Here are the calculated mean nearest-neighbour distance and surface energy of 20 films with (10-10) faces. Method: CHGNet 0.3.0, run in the chgnet package.

| crystal | crystal structure | film | mean nearest-neighbour distance (Å) | surface energy (J/m²) |
|---|---|---|---|---|
| ZrTi2C3(10-10) | P-3m1 | 11.0 Å | 2.10 | 2.787 |
| TiCoSi(10-10) | P-62m | 20.6 Å | 2.41 | 1.745 |
| Ta2N(10-10) | P-31m | 13.7 Å | 2.13 | 1.623 |
| AlN(10-10) | P6_3/mmc | 14.3 Å | 1.89 | 1.364 |
| NaInO2(10-10) | R-3m | 5.7 Å | 2.15 | 1.307 |
| NbReSi(10-10) | P-62m | 11.8 Å | 2.54 | 1.305 |
| Co2PdSi6(10-10) | P-3m1 | 6.5 Å | 2.30 | 1.109 |
| NiPdSi(10-10) | P-62m | 21.3 Å | 2.34 | 1.010 |
| ZrN(10-10) | NiAs type | 8.2 Å | 2.25 | 0.958 |
| CrAg2O2(10-10) | P-3m1 | 10.1 Å | 2.08 | 0.719 |
| InN(10-10) | wurtzite | 15.3 Å | 2.15 | 0.648 |
| ZnS(10-10) | P6_3mc | 11.1 Å | 2.29 | 0.647 |
| FeSb(10-10) | NiAs type | 6.8 Å | 2.54 | 0.575 |
| Ag(10-10) | P6_3/mmc | 7.6 Å | 2.89 | 0.517 |
| Al(10-10) | hcp | 14.8 Å | 2.81 | 0.419 |
| CuBi(10-10) | NiAs type | 7.5 Å | 2.67 | 0.371 |
| FeTe(10-10) | NiAs type | 7.1 Å | 2.56 | 0.344 |
| MgZnSe2(10-10) | P6_3mc | 7.2 Å | 2.44 | 0.343 |
| KAu2(10-10) | P6_3/mmc | 10.0 Å | 3.00 | 0.138 |
| AlIn2P3(10-10) | P-3m1 | 6.5 Å | 2.48 | 0.108 |

In most cases, the crystal with the higher surface energy has the smaller mean nearest-neighbour distance. Not all crystals follow this. TiCoSi(10-10) has a higher surface energy than CrAg2O2(10-10), 1.745 J/m² against 0.719 J/m². Its mean nearest-neighbour distance, 2.41 Å, is still larger than the 2.08 Å of CrAg2O2(10-10). KAu2(10-10) has the largest mean nearest-neighbour distance, at 3.00 Å. AlN(10-10) has the smallest mean nearest-neighbour distance, at 1.89 Å.